## Table of effective electron mass, effective hole mass, volume per atom and minimum direct gap, crystals of space group Imm2

The table lists 17 crystals of space group Imm2 with their effective electron mass, effective hole mass, volume per atom and minimum direct gap, calculated with PBE in the unnamed code.

| crystal | electron mass (mₑ) | hole mass (mₑ) | volume per atom (Å³) | minimum direct gap (eV) |
|---|---|---|---|---|
| Ga3As2P | 0.04 | 0.093 | 22.703 | 0.584 |
| Zn3CdHgSe5 | 0.05 | 0.118 | 26.043 | 0.384 |
| ZnCd2Te3 | 0.06 | 0.146 | 33.848 | 0.673 |
| Cd5TeSe3S | 0.05 | 0.156 | 30.168 | 0.402 |
| Mg2ZnCd4HgTe8 | 0.06 | 0.157 | 34.959 | 0.615 |
| ZnCd4Se5 | 0.06 | 0.159 | 28.393 | 0.554 |
| ZnCd2Se3 | 0.06 | 0.168 | 27.519 | 0.616 |
| ZnCd2S3 | 0.13 | 0.320 | 23.908 | 1.235 |
| Mg5Hg2Te6Se | 0.13 | 0.494 | 33.894 | 1.117 |
| YScGaN3 | 0.37 | 0.555 | 12.164 | 1.651 |
| Zr3Si3N8 | 0.52 | 0.654 | 11.922 | 1.312 |
| Hf3Si3N8 | 0.47 | 0.657 | 11.742 | 1.415 |
| Zr3Sn3N8 | 0.22 | 0.695 | 13.775 | 0.900 |
| ScSbTeS2 | 0.66 | 0.759 | 32.263 | 0.716 |
| LuYAl2O6 | 0.79 | 1.039 | 10.319 | 4.529 |
| YScAl2O6 | 1.50 | 1.165 | 10.085 | 3.837 |
| InBiTeS2 | 0.91 | 1.313 | 39.246 | 1.425 |

A tendency is seen for the effective electron mass to be larger in crystals whose effective hole mass is larger. Zr3Sn3N8 and Zr3Si3N8 run against this. Zr3Sn3N8 has the larger effective hole mass (0.695 mₑ against 0.654 mₑ), but its effective electron mass, 0.22 mₑ, is smaller than the 0.52 mₑ of Zr3Si3N8.